Results for films that contain aluminium: work function and density of states near the Fermi level

Listed below are the work function and density of states near the Fermi level of 21 films that contain aluminium. The numbers come from calculations with RPBE as the method and GPAW 26.7.0 as the code. Before these calculations, the crystal structures had been relaxed with PBEsol.

<table>
<tr><th>crystal</th><th>crystal structure</th><th>film</th><th>work function (eV)</th><th>DOS within 0.2 eV of the Fermi level (states/eV per atom)</th></tr>
<tr><td>AlCo3(111)</td><td>Cu3Au type</td><td>4.1 Å</td><td>4.2</td><td>1.08</td></tr>
<tr><td>Al2CoRu(110)</td><td>P4/mmm</td><td>8.2 Å</td><td>4.6</td><td>0.93</td></tr>
<tr><td>TiAlCo2(110)</td><td>–</td><td>8 Å, Ti at the surface</td><td>4.5</td><td>0.92</td></tr>
<tr><td>AlFeCo2(110)</td><td>–</td><td>8 Å, Fe at the surface</td><td>4.8</td><td>0.85</td></tr>
<tr><td>AlCo3Ag2(11-20)</td><td>–</td><td>8 Å, Al at the surface</td><td>4.2</td><td>0.72</td></tr>
<tr><td>AlCo(110)</td><td>–</td><td>8 Å, Al at the surface</td><td>4.8</td><td>0.70</td></tr>
<tr><td>Zr3AlSi2(110)</td><td>–</td><td>10 Å, Al at the surface</td><td>3.9</td><td>0.64</td></tr>
<tr><td>AlCo3B2(010)</td><td>–</td><td>11 Å, Al at the surface</td><td>3.0</td><td>0.64</td></tr>
<tr><td>Al2Fe5B3(001)</td><td>–</td><td>7 Å, Al at the surface</td><td>3.9</td><td>0.63</td></tr>
<tr><td>AlCo2Ge(110)</td><td>–</td><td>8 Å, Ge at the surface</td><td>4.7</td><td>0.63</td></tr>
<tr><td>AlW2MoSi5(100)</td><td>–</td><td>12 Å, Al at the surface</td><td>4.5</td><td>0.55</td></tr>
<tr><td>Al2NiRu(110)</td><td>P4/mmm</td><td>8.4 Å</td><td>4.7</td><td>0.54</td></tr>
<tr><td>AlNi(110)</td><td>CsCl type</td><td>10.1 Å</td><td>4.7</td><td>0.51</td></tr>
<tr><td>Al4In6As5P5(11-20)</td><td>–</td><td>10 Å, Al at the surface</td><td>4.5</td><td>0.46</td></tr>
<tr><td>Al2Pt(111)</td><td>antifluorite</td><td>17.0 Å</td><td>4.0</td><td>0.41</td></tr>
<tr><td>AlCuAg(11-20)</td><td>P3m1</td><td>5.6 Å</td><td>3.9</td><td>0.38</td></tr>
<tr><td>GaAlP2(001)</td><td>Pmmn</td><td>14.4 Å</td><td>4.7</td><td>0.37</td></tr>
<tr><td>Al2Cu(001)</td><td>Immm</td><td>12.4 Å</td><td>3.9</td><td>0.30</td></tr>
<tr><td>Al2In3N5(110)</td><td>–</td><td>8 Å, Al at the surface</td><td>4.8</td><td>0.25</td></tr>
<tr><td>AlB2(10-11)</td><td>P6/mmm</td><td>12.2 Å</td><td>4.4</td><td>0.11</td></tr>
<tr><td>NaAlSi(100)</td><td>P4/nmm</td><td>16.4 Å</td><td>3.3</td><td>0.09</td></tr>
</table>

Sorting by density of states near the Fermi level does not put the work function values into any recognisable order. Although Zr3AlSi2(110) (0.64 states/eV per atom) and AlCo2Ge(110) (0.63 states/eV per atom) hardly differ in density of states near the Fermi level, the work function is 3.9 eV for the first and 4.7 eV for the second.